The layer spacing and mean nearest-neighbour distance of sheets that contain phosphorus

We calculated the layer spacing and mean nearest-neighbour distance of 14 sheets that contain phosphorus. The calculations used PET-OMat-S+D3(BJ) and were run in UPET.

```
crystal                    form  layer spacing (Å)  mean nearest-neighbour distance (Å)
AgBiP2Se6              2 layers              6.646                                 2.34
InCuP2Se6              2 layers              6.422                                 2.28
In2PBr                 2 layers             11.062                                 2.68
SiP2                   2 layers              7.014                                 2.25
Zn2PBr     parallel, Br over Br              6.713                                 2.37
Pd3P2S8                2 layers              7.316                                 2.11
ZnPS3                  2 layers              6.443                                 2.14
CdPSe3                 2 layers              6.657                                 2.33
ZnPTe3                 2 layers              6.974                                 2.49
TiPBr                  3 layers              5.933                                 2.49
As4P3I3                4 layers              7.665                                 2.56
AsPS3                  4 layers              4.763                                 2.17
SiGe5P6                2 layers              6.249                                 2.33
ZrPI                   2 layers              6.348                                 2.70
```

The mean nearest-neighbour distance ranges from 2.11 Å for Pd3P2S8 to 2.70 Å for ZrPI. Here the mean nearest-neighbour distance and the layer spacing seem unrelated. Neither tracks the other in a clear way.